## Crystals of space group P4/mbm: elastic constant C12 and Poisson's ratio from calculation

Using PET-OMat-S as implemented in UPET 0.3.1, we computed the elastic constant C12 and Poisson's ratio of 15 crystals of space group P4/mbm, and the table shows them side by side.

```
crystal,C12 (GPa),Poisson's ratio
ReMoO6,137.25,0.2104
TaNb2B2,131.09,0.2289
Zr2CrB2,127.95,0.2295
Ti2CrB2,114.71,0.1948
Sc2Al2Sn,91.78,0.3431
Sc2Pd2Pb,81.09,0.3252
Lu2Pd2Sn,73.05,0.3225
Hf3Ga2,65.27,0.2711
Sc2Ag2Sn,62.88,0.3060
Y2AgGe2,59.47,0.2566
La2Ni2Sn,57.91,0.3594
Ga3Ge2,53.73,0.3503
Li2Sc2Sn,48.01,0.3392
Y2TiGe2,46.04,0.2395
Ge2Sn3,43.11,0.3914
```

As a rule, though not without exceptions, the elastic constant C12 is lower where the Poisson's ratio is higher. One pair that goes against it is Sc2Al2Sn and Y2TiGe2. Although Sc2Al2Sn has the higher Poisson's ratio, 0.3431 compared with 0.2395, its elastic constant C12 of 91.78 GPa is higher than the 46.04 GPa of Y2TiGe2.

The same holds for Sc2Pd2Pb compared with Y2AgGe2. Although Sc2Pd2Pb has a higher Poisson's ratio (0.3252 versus 0.2566), its elastic constant C12 of 81.09 GPa is higher than the value of 59.47 GPa for Y2AgGe2. Compare Sc2Al2Sn and Li2Sc2Sn: nearly equal in Poisson's ratio (0.3431 and 0.3392), they differ clearly in elastic constant C12 (91.78 GPa and 48.01 GPa). A mean Poisson's ratio of 0.2177 for the 3 crystals that contain boron stands against 0.3096 for all the others.